Films with (100) faces: density of states near the Fermi level, mean nearest-neighbour distance and surface energy

Calculations with PBEsol in the unnamed code gave density of states near the Fermi level, mean nearest-neighbour distance and surface energy for 12 films with (100) faces. The results are listed below.

```
crystal         crystal structure    film  DOS within 0.2 eV of the Fermi level (states/eV per atom)  mean nearest-neighbour distance (Å)  surface energy (J/m²)
TiNbO4(100)                  Cmmm  13.2 Å                                                        0.5                                1.906                  0.735
NiSi(100)                    Pnma  10.2 Å                                                        0.4                                2.262                  2.441
V2CoRuGe2(100)             Pmn2_1   7.6 Å                                                        0.9                                2.303                  2.049
NiGe(100)                    Pnma   5.3 Å                                                        0.6                                2.326                  1.885
ThNi2P2(100)               P4/nmm   4.1 Å                                                        0.5                                2.341                  1.359
SrZnAu5(100)                I-4m2   3.6 Å                                                        0.4                                2.766                  1.083
InAu3BiSb(100)             P2_1/m  14.8 Å                                                        0.4                                2.775                  0.517
AuSn2(100)                   Pbca  10.4 Å                                                        0.4                                2.779                  0.634
Ta8Pd(100)                 I4/mmm  19.3 Å                                                        0.9                                2.784                  3.380
LaAgSb2(100)               P4/nmm   4.4 Å                                                        0.4                                2.908                  0.927
PaSb2(100)                 P4/nmm   4.3 Å                                                        1.0                                3.001                  1.089
ThSbTe(100)                P4/nmm  10.9 Å                                                        0.6                                3.147                  0.914
```

The mean nearest-neighbour distance is largest for ThSbTe(100) (3.147 Å) and smallest for TiNbO4(100) (1.906 Å). In this table, the mean nearest-neighbour distance does not follow the surface energy in any clear way.